Point defects in crystals that contain tin: substitution energy and maximum gap near the Fermi level

I ran PBE calculations in CP2K for 9 point defects in crystals that contain tin, and the table collects the resulting substitution energy and maximum gap near the Fermi level.

| crystal | crystal structure | defect | substitution energy (eV) | max. gap near the Fermi level (eV) |
|---|---|---|---|---|
| Zn2GeSnN4 | Pc | Ga-doped, cell of 32 atoms | 1.13 | 0.9 |
| HfNiSn | half-Heusler | Sb-doped, cell of 24 atoms | −0.09 | 0.4 |
| HfSi2SnO8 | I-4m2 | Ge-doped, cell of 48 atoms | 1.30 | 2.0 |
| SnSiO4 | P2_1 | Ge-doped, cell of 36 atoms | −1.04 | 3.1 |
| NaSnP | Cmc2_1 | S-doped, +1% biaxial strain in the (10-10) plane, cell of 24 atoms | −0.48 | 0.3 |
| SiSnC2 | I-42d | Ga-doped, cell of 32 atoms | 0.09 | 1.4 |
| Si2GeSn3N8 | Pm | Al-doped, cell of 28 atoms | −2.52 | 1.3 |
| Ge2SnTe2Se | P3m1 | S-doped, cell of 24 atoms | −0.16 | 0.4 |
| Ba2TiSnO6 | Pmm2 | Cl-doped, cell of 40 atoms | 2.60 | 1.1 |

The maximum gap near the Fermi level tells me little about the substitution energy here. The two do not seem to be related in any clear way. Averaging the maximum gap near the Fermi level gives 1.9 eV for the 4 crystals that contain silicon and 0.6 eV for all the others. These are neutral defects, with energies counted for atoms exchanged with the pure elements.